Crystals that contain oxygen: mean nearest-neighbour distance and transverse speed of sound

The table lists the mean nearest-neighbour distance and transverse speed of sound of 10 crystals that contain oxygen. All values were calculated with SevenNet-0 in SevenNet 0.13.0.

```json
[
  {"crystal": "Mg3CoSi2O8", "structure": "Pmc2_1", "mean nearest-neighbour distance (Å)": 1.77, "transverse speed of sound (km/s)": 3.95},
  {"crystal": "Na4Ta3SbO12", "structure": "P-1", "mean nearest-neighbour distance (Å)": 2.08, "transverse speed of sound (km/s)": 3.68},
  {"crystal": "TiSiPb2O6", "structure": "P4/mmm", "mean nearest-neighbour distance (Å)": 2.03, "transverse speed of sound (km/s)": 3.27},
  {"crystal": "CdSi2PbO7", "structure": "C2", "mean nearest-neighbour distance (Å)": 1.75, "transverse speed of sound (km/s)": 2.81},
  {"crystal": "Mg2Zn3CdO6", "structure": "R3", "mean nearest-neighbour distance (Å)": 2.01, "transverse speed of sound (km/s)": 2.80},
  {"crystal": "BaSbO3", "structure": "R-3", "mean nearest-neighbour distance (Å)": 2.23, "transverse speed of sound (km/s)": 2.76},
  {"crystal": "Mn2CdO4", "structure": "I4_1/a", "mean nearest-neighbour distance (Å)": 2.01, "transverse speed of sound (km/s)": 2.48},
  {"crystal": "ZnCuO2", "structure": "P4/mmm", "mean nearest-neighbour distance (Å)": 2.12, "transverse speed of sound (km/s)": 1.78},
  {"crystal": "LiTaNbAgO6", "structure": "C2", "mean nearest-neighbour distance (Å)": 2.02, "transverse speed of sound (km/s)": 1.73},
  {"crystal": "CuO", "structure": "wurtzite", "mean nearest-neighbour distance (Å)": 1.94, "transverse speed of sound (km/s)": 1.71}
]
```

Knowing the transverse speed of sound of a crystal in this table does not help predict its mean nearest-neighbour distance. CdSi2PbO7 and BaSbO3 are almost equal in transverse speed of sound. They are far apart in mean nearest-neighbour distance: 1.75 Å against 2.23 Å. Their values of transverse speed of sound are 2.81 km/s and 2.76 km/s. The 3 crystals that contain silicon have a mean transverse speed of sound of 3.34 km/s. For the others, the mean is 2.42 km/s.